This table holds calculated band gaps for 8 crystals of two elements. The method is vdW-DF-cx, the program SIESTA 5.4.2. Relaxation of the structures was done separately, with PBEsol. The formula alone fixes the mean atomic mass, so it is not a result of the calculations.

| crystal | structure | mean atomic mass (u) | band gap (eV) |
|---|---|---|---|
| HfO2 | Pca2_1 | 70.16 | 4.3 |
| La2O3 | P-3m1 | 65.16 | 3.8 |
| SiC | P6_3mc | 20.05 | 2.0 |
| SnC | wurtzite | 65.36 | 1.1 |
| Hf3Zn | Pmm2 | 150.21 | 0.0 |
| Al3Ni2 | P-3m1 | 39.67 | 0.0 |
| LiGa3 | Cu3Au type | 54.03 | 0.0 |
| TiAl2 | fluorite | 33.94 | 0.0 |

Across this table, mean atomic mass and band gap are not clearly related.